## Computed volume per atom, entropy at 298 K and bulk modulus for a set of crystals that contain aluminium

Calculations with PET-OMAD-S in UPET 0.3.1 supply the volume per atom, entropy at 298 K and bulk modulus of the 15 crystals that contain aluminium gathered in the following table. As for the mean atomic mass, it follows from the formula and involves no calculation.

| crystal | structure | mean atomic mass (u) | volume per atom (Å³) | entropy at 298 K (J/(K·mol of atoms)) | bulk modulus (GPa) |
|---|---|---|---|---|---|
| Al3Pt5 | Cmmm | 132.0 | 14.4 | 34.9 | 209.3 |
| AlGaAu | half-Heusler | 97.9 | 18.3 | 36.3 | 94.7 |
| ZnAl2Te4 | I-4 | 90.0 | 29.8 | 39.1 | 32.5 |
| Al3GaSb4 | Pm | 79.7 | 29.0 | 34.8 | 50.2 |
| AlPd | P2_13 | 66.7 | 14.2 | 28.8 | 150.6 |
| AlGa2InP4 | P-42m | 50.6 | 21.4 | 27.5 | 75.9 |
| Ta2AlB6 | R-3m | 50.4 | 8.9 | 15.1 | 239.3 |
| BaAl4 | Fmmm | 49.1 | 22.9 | 31.8 | 49.1 |
| Al4Co3Ru | Im-3m | 48.2 | 11.8 | 21.9 | 186.2 |
| GaAlP2 | P3m1 | 39.7 | 20.3 | 24.6 | 79.6 |
| Al3AsP2 | P3m1 | 36.3 | 21.2 | 23.9 | 77.9 |
| GaAl3N4 | Pm | 25.8 | 10.7 | 11.9 | 191.5 |
| GaAl3N4 | I-42m | 25.8 | 10.7 | 12.2 | 191.3 |
| LiAl | Fd-3m | 17.0 | 15.8 | 23.1 | 47.0 |
| AlH3 | R-3c | 7.5 | 8.0 | 8.2 | 34.0 |

Crystals with a higher mean atomic mass mostly have a higher entropy at 298 K as well. One exception is Ta2AlB6: its mean atomic mass is higher than that of GaAlP2 (50.4 u against 39.7 u), yet its entropy at 298 K, 15.1 J/(K·mol of atoms), is lower than that of GaAlP2, 24.6 J/(K·mol of atoms). In the comparison of Al3Pt5 with ZnAl2Te4, the tendency is also broken. Here Al3Pt5 shows the higher mean atomic mass, 132.0 u as opposed to 90.0 u, but an entropy at 298 K of 34.9 J/(K·mol of atoms) that is lower than the 39.1 J/(K·mol of atoms) of ZnAl2Te4. Although AlGa2InP4 and Ta2AlB6 are almost alike in mean atomic mass, at 50.6 u and 50.4 u, their entropies at 298 K of 27.5 J/(K·mol of atoms) and 15.1 J/(K·mol of atoms) are clearly apart. Of the crystals listed, ZnAl2Te4 has the highest entropy at 298 K, 39.1 J/(K·mol of atoms), and AlH3 the lowest, 8.2 J/(K·mol of atoms).